### Calculated c-axis product of resistivity and mean free path and Poisson's ratio of crystals that contain germanium

The table lists the c-axis product of resistivity and mean free path and Poisson's ratio of 13 crystals that contain germanium, calculated with r2SCAN in the unnamed code.

```
crystal    structure  c-axis product of resistivity and mean free path (×10⁻¹⁶ Ω m²)  Poisson's ratio
TaNbGe          P3m1                                                           17.98           0.3963
MoSiGe        P4/nmm                                                           53.27           0.1616
LaSi2Ge2       P-3m1                                                           14.52           0.3199
HfTiGe2       P4/mmm                                                           34.06           0.3229
WGe2          I4/mmm                                                           31.05           0.1789
TiMoGe2         P4mm                                                           36.91           0.2680
Ru2SiGe       P4/mmm                                                           19.44           0.3255
LaCd2Ge2       P-3m1                                                           15.41           0.3277
TaRuGe        P4/nmm                                                           12.61           0.3351
WSiGe         P4/nmm                                                           41.40           0.1651
VSiGe         P4/nmm                                                           15.88           0.1984
WMoSi2Ge2     P4/mmm                                                           47.34           0.1624
W2SiGe         P-6m2                                                           13.59           0.2736
```

The largest c-axis product of resistivity and mean free path belongs to MoSiGe and the smallest c-axis product of resistivity and mean free path to TaRuGe. Poisson's ratio and c-axis product of resistivity and mean free path mostly move in opposite directions in this set.

TaNbGe has a higher Poisson's ratio than W2SiGe, 0.3963 against 0.2736, but a larger c-axis product of resistivity and mean free path, 17.98 ×10⁻¹⁶ Ω m² against 13.59 ×10⁻¹⁶ Ω m². This runs against the trend. A further exception: HfTiGe2 has the higher Poisson's ratio (0.3229 against 0.1984 for VSiGe), yet its c-axis product of resistivity and mean free path is larger (34.06 ×10⁻¹⁶ Ω m² against 15.88 ×10⁻¹⁶ Ω m²). For HfTiGe2 and LaCd2Ge2 the Poisson's ratio nearly matches (0.3229, 0.3277), while the c-axis product of resistivity and mean free path clearly does not (34.06 ×10⁻¹⁶ Ω m², 15.41 ×10⁻¹⁶ Ω m²).